Here we look at 9 crystals that contain scandium. Their bulk modulus and density were calculated in UPET with PET-OMAD-S, and the table below shows the results.

| crystal | structure | bulk modulus (GPa) | density (g/cm³) |
|---|---|---|---|
| ScAlIn2N4 | P2/m | 202.2 | 6.642 |
| Sc3AlGaIn3N8 | Cm | 198.4 | 6.428 |
| YSc2AlN4 | Pmmm | 196.0 | 4.813 |
| Sc3In2N5 | I4/mmm | 186.6 | 6.142 |
| ScInN2 | P4/nmm | 183.1 | 6.566 |
| YSc2AlN4 | P1 | 172.9 | 4.775 |
| Sc2NiPd | Heusler | 112.0 | 6.454 |
| MgSc2AlAg4 | P4/mmm | 86.6 | 6.683 |
| ScTi | Pmma | 67.3 | 3.888 |

If you compare the density with the bulk modulus, you will not find a consistent pattern in this table. ScAlIn2N4 and MgSc2AlAg4 have nearly equal densities, 6.642 g/cm³ and 6.683 g/cm³, yet quite different bulk moduli, 202.2 GPa and 86.6 GPa. The bulk modulus is highest for ScAlIn2N4, at 202.2 GPa, and lowest for ScTi, at 67.3 GPa. For the 6 crystals in the table that contain nitrogen, the bulk modulus averages 189.9 GPa. The other crystals have a mean bulk modulus of 88.6 GPa.